Effective hole mass and formation energy across crystals that contain germanium

11 crystals that contain germanium listed. Their effective hole mass and formation energy were calculated with PBEsol, run in VASP 6.6.1.

```
crystal	hole mass (mₑ)	formation energy (eV/atom)
Zr2Si3GeO12 (P2)	2.584	-2.8265
ZrSi2Ge4SnO16 (Cm)	1.455	-2.1718
SiGe5N8 (F-43m)	0.687	-0.2766
Na2GeO2 (C2/c)	3.479	-1.3225
BaAlGeH (P3m1)	0.610	-0.5757
MgZn2GeO4 (Cm)	1.013	-1.6099
Si4GeC5 (P3m1)	0.561	-0.1360
HfGe3O8 (Immm)	1.521	-2.1808
Si3GeO8 (C2/m)	1.237	-2.5496
ZrHf5Ni3Pt3Ge6 (Pmm2)	0.476	-0.8910
Hf5GeN8 (R-3m)	0.602	-1.4138
```

Formation energy runs from -2.8265 eV/atom for Zr2Si3GeO12 up to -0.1360 eV/atom for Si4GeC5. Formation energy and effective hole mass tend to move in opposite directions here. There are exceptions. Not all pairs follow. For Na2GeO2, formation energy is -1.3225 eV/atom and effective hole mass is 3.479 mₑ. For Si3GeO8, formation energy is -2.5496 eV/atom and effective hole mass is 1.237 mₑ. So the higher formation energy comes with the larger effective hole mass here. Split the table. The 6 crystals that contain oxygen have a mean formation energy of -2.1102 eV/atom. The remaining ones have -0.6586 eV/atom.